### Computed Debye temperature, minimum optical phonon frequency and elastic constant C33 for crystals that contain arsenic

All values of Debye temperature, minimum optical phonon frequency and elastic constant C33 in the table refer to 15 crystals that contain arsenic and were computed with MACE at the MACE-MPA-0+D3(BJ) level.

\begin{tabular}{lrrrr}
\hline
crystal & structure & elastic Debye temperature (K) & min. optical phonon at Γ (cm⁻¹) & C33 (GPa) \\
\hline
Ga2In2Bi3As & R3m & 153.6 & 24 & 77 \\
In5AsP4 & I-4m2 & 262.7 & 49 & 91 \\
Zn4Si3GeAs8 & P-4 & 296.9 & 61 & 92 \\
Y4As2Se3 & P-6m2 & 191.7 & -41 & 92 \\
GaIn4As5 & R3m & 218.0 & 30 & 105 \\
Y4As2S3 & P-6m2 & 277.3 & -44 & 115 \\
Al4GaAs5 & I-4 & 349.3 & 103 & 116 \\
Li2TaAsO6 & R3 & 445.3 & 122 & 127 \\
Al4As2PN & I-4 & 429.9 & 113 & 131 \\
ZnAl4As4Se & R3m & 341.6 & 45 & 149 \\
LaIn2AsO6 & P-3m1 & 356.3 & -277 & 149 \\
CuSiAsS & R3m & 337.7 & 78 & 160 \\
GaAs & wurtzite & 301.3 & 68 & 162 \\
Al3AsP2 & P3m1 & 451.8 & 80 & 175 \\
Al2AsCNO & R-3m & 605.1 & -74 & 299 \\
\hline
\end{tabular}

The Debye temperature and the elastic constant C33 tend to increase together, so that crystals whose Debye temperature is higher mostly show a higher elastic constant C33. Not all pairs follow the trend. For Li2TaAsO6, the Debye temperature is higher than for GaAs (445.3 K against 301.3 K), while the elastic constant C33 of Li2TaAsO6 (127 GPa) is lower than that of GaAs (162 GPa). Averaged over the 3 crystals that contain oxygen, the elastic constant C33 is 192 GPa, compared with 122 GPa for the others. Of all entries, Al2AsCNO shows the highest elastic constant C33, 299 GPa, and Ga2In2Bi3As the lowest, 77 GPa. The table gives phonon frequencies, and any entry with a negative sign should be read as an imaginary frequency. Such a frequency shows that the structure, as given, is not stable.